**Computed values for films with (100) faces that contain germanium: density of states near the Fermi level and work function**

This table gives calculated values of the density of states near the Fermi level and work function for 7 films with (100) faces that contain germanium. The calculations were carried out with PBE in CP2K 2026.2. All structures had first been relaxed using PBEsol, and these calculations start from the relaxed geometries.

```
crystal	crystal structure	film	DOS within 0.2 eV of the Fermi level (states/eV per atom)	work function (eV)
TaPdMoSi2Ge(100)	–	8 Å, Pd at the surface	0.710	4.48
WGeSn(100)	C2/m	17.3 Å	0.572	4.42
W3Si4Ge2(100)	Fmm2	9.2 Å	0.572	4.41
Ni3Si2Ge(100)	–	8 Å, Ge at the surface	0.563	4.66
NiPd2IrGe2(100)	P4/nmm	5.6 Å	0.561	4.78
PtIrSiGe(100)	Pmn2_1	7.2 Å	0.480	4.87
NiPdGe2(100)	Pmn2_1	5.2 Å	0.434	4.35
```

Knowing the work function of a crystal in this table does not allow a reliable guess at its density of states near the Fermi level. In this set, PtIrSiGe(100) stands at the top in work function, with 4.87 eV, and NiPdGe2(100) at the bottom, with 4.35 eV.